## Formation energy and net spin moment per atom outside the frozen 4f shells for a set of crystals of three elements

The following table gives the calculated formation energy and net spin moment per atom outside the frozen 4f shells for each of 8 crystals of three elements. All values were obtained with PBE in VASP 6.6.1.

| crystal | formation energy (eV/atom) | net moment per atom, without frozen 4f (μB) |
|---|---|---|
| Tm2Ni3Si4 (Cmce) | −0.73 | 0.0 |
| NdAl9Co2 (P6/mmm) | −0.39 | 0.0 |
| TbNi2B2 (C2/c) | −0.56 | 0.0 |
| SmNi2Sb2 (P4/nmm) | −0.61 | 0.0 |
| Li2TbFe9 (R-3m) | 0.14 | 1.5 |
| NdFe12B6 (R-3m) | −0.28 | 1.0 |
| Tb2Fe11Ni6 (R-3m) | −0.08 | 1.5 |
| Tm2MnB4 (Ibam) | 0.03 | 0.4 |

A larger net spin moment per atom outside the frozen 4f shells is generally accompanied by a higher formation energy in this table. Consider, as a counterexample, NdFe12B6 and Tm2MnB4. The net spin moment per atom outside the frozen 4f shells is 1.0 μB for NdFe12B6 and 0.4 μB for Tm2MnB4, whereas the formation energy is −0.28 eV/atom and 0.03 eV/atom, so the formation energy of NdFe12B6 is lower despite its larger net spin moment per atom outside the frozen 4f shells.